**Calculated volume per atom and formation energy of crystals that contain lead**

For 10 crystals that contain lead, the volume per atom and formation energy were calculated with r2SCAN using GPAW 26.7.0, and the results are collected below. The listed mean atomic mass derives from composition alone, not from the calculations.

| crystal | structure | mean atomic mass (u) | volume per atom (Å³) | formation energy (eV/atom) |
|---|---|---|---|---|
| Si5Ge4PbC2 | Cm | 55.2 | 18.69 | 0.3013 |
| LuPb2AsO6 | P4/mmm | 76.0 | 13.49 | -1.6848 |
| SnPb3C2 | P-3m1 | 127.4 | 25.08 | 0.8739 |
| Pb3Se2S | P-3m1 | 135.3 | 28.40 | -0.6748 |
| AlAgPbTe4 | I-4 | 121.8 | 34.70 | -0.2770 |
| CaHfPb2O6 | P4mm | 72.9 | 14.66 | -2.2574 |
| PbTiO3 | Amm2 | 60.6 | 12.63 | -2.5188 |
| Cd3Pb | Cu3Au type | 136.1 | 24.38 | 0.0720 |
| Pb2SO | Pmma | 115.6 | 21.67 | -0.6948 |
| GeSnPbC | P3m1 | 102.6 | 22.70 | 0.7679 |

A higher mean atomic mass mostly goes with a larger volume per atom, though not in every case. Compared with AlAgPbTe4, Cd3Pb has a higher mean atomic mass (136.1 u versus 121.8 u) and yet a smaller volume per atom (24.38 Å³ versus 34.70 Å³). A mean volume per atom of 15.61 Å³ holds for the 4 crystals that contain oxygen, compared with 25.66 Å³ for the remaining ones.